## Calculated density, volume per atom and maximum atomic spin moment, crystals of four elements

We calculate density, volume per atom and maximum atomic spin moment for 12 crystals of four elements with PBEsol, running VASP, and list the results below.

```
crystal      structure  density (g/cm³)  volume per atom (Å³)  max. spin moment of an atom (μB)
Ba2NiB6O12         R-3            4.178                  11.2                             1.602
Ti2MnCrO6           R3            4.887                  10.1                             4.152
Sr2CuTeO6         I4/m            6.135                  12.5                             0.589
Sr2FeWSe6        Fm-3m            6.166                  23.9                             3.000
GaFeSb2O6           R3            6.204                  12.4                             3.919
Hf2NbMoO8         C222            6.983                  13.4                             2.090
ScTa2VO8          Imm2            7.126                  11.4                             1.719
CrFeCoNi          Pmm2            8.912                  10.5                             2.133
Fe9NiPdPt           Pm            9.941                  12.0                             2.722
YFeNi3Pt         P-6m2            9.968                  14.3                             2.627
Fe3CoNi4Pd4       Pmm2           10.103                  12.1                             3.069
TaCo5CuRu         Pmm2           11.367                  11.7                             1.607
```

For this set, knowing the density tells us little about the volume per atom. Mean atomic mass over volume per atom gives the density. In units of u and Å³, the quotient needs a factor of 1.6605 to give g/cm³.

The density hardly separates Sr2FeWSe6 (6.166 g/cm³) from GaFeSb2O6 (6.204 g/cm³). The volume per atom does, with 23.9 Å³ against 12.4 Å³. The volume per atom is largest for Sr2FeWSe6 (23.9 Å³) and smallest for Ti2MnCrO6 (10.1 Å³). These results do not settle whether all the crystals can be made. A few of them exist only on paper.